Calculated surface energy and band gap for films with (001) faces that contain oxygen

Below are the surface energy and band gap of 16 films with (001) faces that contain oxygen. None of these numbers are measured. They come from r2SCAN calculations done in VASP.

| crystal | crystal structure | film | surface energy (J/m²) | band gap (eV) |
|---|---|---|---|---|
| AgO(001) | P2_1/c | 5.4 Å | 0.801 | 0.0 |
| SbO2(001) | C2/c | 6.5 Å | 1.763 | 0.0 |
| Sr2FeO3(001) | Immm | 12.4 Å | 0.717 | 0.0 |
| Sr2AlO4(001) | I4/mmm | 12.4 Å | 0.666 | 0.0 |
| PbO2(001) | rutile | 6.8 Å | 1.258 | 0.4 |
| Hf2N2O(001) | C2/c | 4.8 Å | 2.274 | 0.7 |
| In2O3(001) | C2/m | 13.2 Å | 0.964 | 1.3 |
| YCrO3(001) | Pnma | 10.4 Å | 1.788 | 1.4 |
| Ga2O3(001) | C2/m | 22.6 Å | 1.377 | 1.7 |
| BaCeO3(001) | Pnma | 6.2 Å | 0.916 | 2.4 |
| MgTi2O5(001) | Cmcm | 15.0 Å | 1.410 | 2.7 |
| ZnSi2SnO6(001) | C2/c | 10.2 Å | 0.636 | 3.2 |
| HfO2(001) | P4_2/mnm | 8.0 Å | 2.312 | 3.8 |
| YNbO4(001) | P2/c | 7.9 Å | 1.042 | 4.0 |
| ZrGeO4(001) | I4_1/a | 5.3 Å | 1.112 | 4.3 |
| NaBrO3(001) | P2_13 | 6.7 Å | 0.233 | 5.0 |

For these crystals, knowing the band gap does not help much in guessing the surface energy.